**Band gap and density of crystals of space group Cm**

The table covers 13 crystals of space group Cm. Each row gives band gap and density as calculated with r2SCAN, using VASP.

| crystal | band gap (eV) | density (g/cm³) |
|---|---|---|
| Hg7Te5SeS | 0.000 | 7.7 |
| InB5Sb5As | 0.000 | 6.0 |
| V3MnAl2B4 | 0.000 | 5.2 |
| AlGa4SbAs4 | 0.720 | 5.1 |
| Al6Ni3PtRu2 | 0.000 | 8.0 |
| Si5Ge | 0.599 | 2.7 |
| GePb3C2 | 0.000 | 8.8 |
| Hg3SeS2 | 0.000 | 7.5 |
| Ga5In3As8 | 0.410 | 5.4 |
| WMoSi3Ge | 0.000 | 8.7 |
| In3SbAsP | 0.000 | 5.4 |
| AlIn2BP4 | 0.473 | 4.0 |
| KPH2SeO3 | 4.574 | 2.8 |

Si5Ge has the lowest density, 2.7 g/cm³, and GePb3C2 the highest, 8.8 g/cm³. As a rule, though not a strict one, a crystal with a larger band gap has a lower density. Ga5In3As8 and V3MnAl2B4 go against this: Ga5In3As8 has the larger band gap (0.410 eV against 0.000 eV), yet its density is higher, 5.4 g/cm³ against 5.2 g/cm³. Averaged over the crystals that contain phosphorus, 3 in all, the density is 4.1 g/cm³. For the rest it is 6.5 g/cm³.